For 12 crystals of three elements, the table gives the volume per atom and formation energy that PBE calculations in VASP 6.6.1 yield. The mean atomic mass in the table follows from the formula rather than from the calculations.

```
crystal,volume per atom (Å³),mean atomic mass (u),formation energy (eV/atom)
LaAlO3 (P6_3/mmc),13.77,42.78,-3.10
Dy2Mn12P7 (P-6),12.78,57.19,-0.71
V3AsP (P4/m),13.85,51.74,-0.67
Hf3Ge3N8 (Imm2),12.23,61.82,-0.66
Ti4Ni4Ge7 (I4/mmm),14.29,62.31,-0.51
Li2AgAu (Heusler),15.50,79.68,-0.41
Dy3CoBi5 (P6_3/mcm),27.03,176.81,-0.40
Zr5NiPb3 (P6_3/mcm),21.99,126.27,-0.33
TiWGe2 (Pmm2),15.94,94.24,-0.12
Au2Ge2Se5 (P-3m1),21.57,103.78,-0.05
Si2Ge3Sn (Cm),24.35,65.46,0.07
TaZnSb2 (R3m),30.33,122.46,0.52
```

Of all entries, TaZnSb2 has the largest volume per atom, at 30.33 Å³, and Hf3Ge3N8 the smallest volume per atom, at 12.23 Å³. As a rule, the volume per atom is larger where the formation energy is higher. The tendency does not hold for Au2Ge2Se5 and Dy3CoBi5. Although Au2Ge2Se5 has a higher formation energy (-0.05 eV/atom against -0.40 eV/atom), its volume per atom is smaller than that of Dy3CoBi5 (21.57 Å³ against 27.03 Å³).